# Calculated band gaps of crystals that contain barium

Calculated band gaps (method LDA, code SIESTA) are tabulated for 9 crystals that contain barium. Structure relaxation was done separately, with PBEsol, before these calculations. The column for mean atomic mass is derived from the formula alone.

```
crystal,band gap (eV),mean atomic mass (u)
BaHfCuO4 (I4mm),0.00,63.34
BaSrW2O6 (P4/mmm),0.00,68.86
BaMoP2O8 (C2/m),0.00,35.27
Ba3Zr2Te7 (I4/mmm),0.00,123.97
BaMg2Sb2 (P-3m1),1.02,85.89
BaSrHf2O6 (P4/mmm),3.49,67.79
BaSrZr2O6 (P4/mmm),3.09,50.34
BaSrTi2O6 (P4/mmm),1.73,41.67
BaCaTi2O6 (Imm2),2.24,36.91
```

In the series BaSrTi2O6 1.73 eV, BaSrZr2O6 3.09 eV, BaSrHf2O6 3.49 eV, one element moves down its group, and the band gap rises at each step. Band gap and mean atomic mass show no consistent trend with respect to each other here.

Some of the crystals exist only on paper. The calculations do not settle which can be made.